## Computed minimum direct gap and ionisation energy for films that contain gallium

This table holds calculated minimum direct gap and ionisation energy for 19 films that contain gallium, obtained with HSE06@PBE in GPAW. The geometries used here came from an earlier relaxation with r2SCAN.

| crystal | crystal structure | film | minimum direct gap (eV) | ionisation energy (eV) |
|---|---|---|---|---|
| Al3Ga2P5(010) | Cm | 3.9 Å | 3.072 | 6.380 |
| AlGa2N3(100) | Imm2 | 4.7 Å | 2.693 | 6.250 |
| GaBN2(11-20) | P3m1 | 8.6 Å | 3.307 | 5.986 |
| AlGa3P2N2(010) | Cm | 8.8 Å | 2.451 | 5.952 |
| Al2GaAs3(11-20) | P3m1 | 4.0 Å | 2.684 | 5.934 |
| GaTlTe2(100) | I4/mcm | 8.4 Å | 1.437 | 5.811 |
| Al2GaAs2P(11-20) | P3m1 | 5.9 Å | 1.203 | 5.804 |
| Ga4InP5(010) | Cm | 7.8 Å | 2.194 | 5.752 |
| GaAlAs2(11-20) | P3m1 | 8.0 Å | 2.423 | 5.725 |
| GaAs(10-10) | wurtzite | 3.4 Å | 2.637 | 5.715 |
| AlGa2As2P(010) | Imm2 | 7.9 Å | 2.195 | 5.601 |
| Ga6SbAs5(10-10) | P31m | 6.1 Å | 1.742 | 5.533 |
| AlGaInAs3(11-20) | P3m1 | 8.3 Å | 1.898 | 5.472 |
| AlGaBAs3(11-20) | P3m1 | 7.7 Å | 1.667 | 5.426 |
| AlGa2Sb3(11-20) | P3m1 | 4.4 Å | 1.871 | 5.239 |
| Ga6Sb2AsP3(100) | C2 | 18.4 Å | 1.311 | 5.183 |
| Ga5As2P3(100) | C2 | 4.4 Å | 0.633 | 5.013 |
| YGaIn2N4(010) | Cm | 3.6 Å | 2.499 | 4.980 |
| AlGa2Sb2As(100) | Imm2 | 8.6 Å | 1.078 | 4.967 |

For ionisation energy, the extremes were Al3Ga2P5(010) at 6.380 eV and AlGa2Sb2As(100) at 4.967 eV. On the whole, the ionisation energy rose with the minimum direct gap, though not in every case. This did not hold for YGaIn2N4(010) and Al2GaAs2P(11-20). YGaIn2N4(010) had a larger minimum direct gap (2.499 eV, against 1.203 eV for Al2GaAs2P(11-20)), and yet its ionisation energy was lower: 4.980 eV against 5.804 eV. For the crystals that contain antimony, 4 in all, the mean ionisation energy came to 5.231 eV. The others averaged 5.720 eV.